The table below lists 18 films with (110) faces with their electron affinity, ionisation energy and minimum direct gap. All of these values come from r2SCAN+D3(BJ) calculations run in the unnamed code.

```
crystal,crystal structure,film,electron affinity (eV),ionisation energy (eV),minimum direct gap (eV)
SiO2(110),rutile,8.9 Å,3.60,8.071,4.5
Li2ClF(110),P4/mmm,16.5 Å,0.76,7.936,7.3
Mg2V2O7(110),C2/m,15.1 Å,4.76,7.803,3.1
CdF2(110),fluorite,15.2 Å,4.04,7.640,3.8
HfO2(110),P2_1/c,3.6 Å,2.21,6.745,4.6
ZnO(110),P4_2/mnm,17.6 Å,4.72,6.064,1.3
GaN(110),–,"10 Å, Ga at the surface",3.98,5.945,2.0
GaAlP2(110),I-42d,7.7 Å,4.20,5.808,2.0
IrO2(110),I4_1/amd,5.5 Å,5.46,5.793,0.4
MgHgTe2(110),I-42d,11.4 Å,3.81,5.574,1.8
BeSnP2(110),I-42d,9.5 Å,4.72,5.447,1.0
Sr2SnO4(110),Cmce,10.4 Å,2.57,5.314,2.9
InCuSe2(110),I-42d,10.2 Å,4.31,5.125,0.8
LiZnP(110),half-Heusler,18.3 Å,2.78,4.178,1.7
LaSO(110),Cmce,10.7 Å,1.61,3.797,2.3
SrCaSbI(110),P4/mmm,9.9 Å,2.85,3.664,0.8
ScGa2N3(110),–,"10 Å, Sc at the surface",1.80,3.256,1.5
Li2VO2F(110),C2/m,7.9 Å,2.55,3.195,0.7
```

The ionisation energy and the minimum direct gap mostly go up together here. Where the ionisation energy is higher, the minimum direct gap is usually larger too. Not every pair fits. For ZnO(110) the ionisation energy is 6.064 eV and for Sr2SnO4(110) it is 5.314 eV, so ZnO(110) is ahead there. Its minimum direct gap, however, is smaller: 1.3 eV for ZnO(110), 2.9 eV for Sr2SnO4(110). The 3 crystals that contain fluorine have a mean minimum direct gap of 3.9 eV. For the rest, the mean is 2.0 eV. If you scan the minimum direct gap column, the top value belongs to Li2ClF(110) with 7.3 eV and the bottom value to IrO2(110) with 0.4 eV.